## Bulk modulus, volume per atom and Young's modulus of crystals that contain silicon

The bulk modulus, volume per atom and Young's modulus shown here for 10 crystals that contain silicon were not measured but calculated, with PET-MAD-S 1.6 as implemented in UPET 0.3.1.

| crystal | bulk modulus (GPa) | volume per atom (Å³) | Young's modulus (GPa) |
|---|---|---|---|
| Si3Ge3N8 (Cc) | 204 | 11.37 | 293.7 |
| LaZr3Si4 (Pm) | 108 | 19.50 | 172.0 |
| Si2Ge3Sn (P3m1) | 67 | 23.73 | 93.4 |
| W3Si5Ge (Imm2) | 197 | 13.61 | 391.4 |
| Si7C3 (R3m) | 131 | 13.43 | 202.5 |
| Zr2SiGe (Pmn2_1) | 122 | 18.25 | 190.7 |
| SiC (P6_3mc) | 206 | 10.36 | 403.8 |
| TiSi4GeN8 (Pm) | 207 | 11.26 | 224.6 |
| Ti4Si3Ge (P2/m) | 129 | 14.85 | 108.4 |
| TaW3Si3Ge (Pmm2) | 196 | 15.02 | 164.7 |

The volume per atom ranged from 10.36 Å³ for SiC to 23.73 Å³ for Si2Ge3Sn. Crystals with a higher bulk modulus generally had a smaller volume per atom. This did not hold for W3Si5Ge and Si7C3. The bulk modulus of W3Si5Ge, 197 GPa, exceeded that of Si7C3, 131 GPa, but the volume per atom of W3Si5Ge was larger, at 13.61 Å³ against 13.43 Å³.